The following values are calculated, not measured: volume per atom and density for 9 crystals that contain germanium, obtained with PBE in VASP. The mean atomic mass is not a result of the calculations. It follows directly from the formula.

| crystal | volume per atom (Å³) | density (g/cm³) | mean atomic mass (u) |
|---|---|---|---|
| Ge2Cl (P-3m1) | 29.0 | 3.45 | 60 |
| TiGe2As2 (P6/mmm) | 28.2 | 4.04 | 69 |
| ZrHf2Ge3 (P4/mmm) | 26.6 | 6.93 | 111 |
| Y2Ge3 (P-6m2) | 23.7 | 5.54 | 79 |
| ZrHf2Ge3 (P4mm) | 22.8 | 8.09 | 111 |
| Si4Ge3 (R3) | 21.7 | 3.62 | 47 |
| Ge2S (Pnnm) | 20.0 | 4.92 | 59 |
| RhGe (rock salt) | 16.2 | 8.97 | 88 |
| TaW6Ge (P4mm) | 16.2 | 17.36 | 170 |

There is a general tendency for the density to be lower in crystals whose volume per atom is larger, with some departures. One departure from the trend: ZrHf2Ge3 (P4/mmm) has a larger volume per atom than Si4Ge3 (26.6 Å³ versus 21.7 Å³), while its density is higher (6.93 g/cm³ versus 3.62 g/cm³). For ZrHf2Ge3 (P4/mmm), the larger volume per atom is outweighed by a higher mean atomic mass, 111 u as opposed to 47 u for Si4Ge3. As density is mean atomic mass over volume per atom, this accounts for ZrHf2Ge3 (P4/mmm) being the denser crystal. PBE usually gives volumes slightly larger than measured, and therefore densities slightly too low.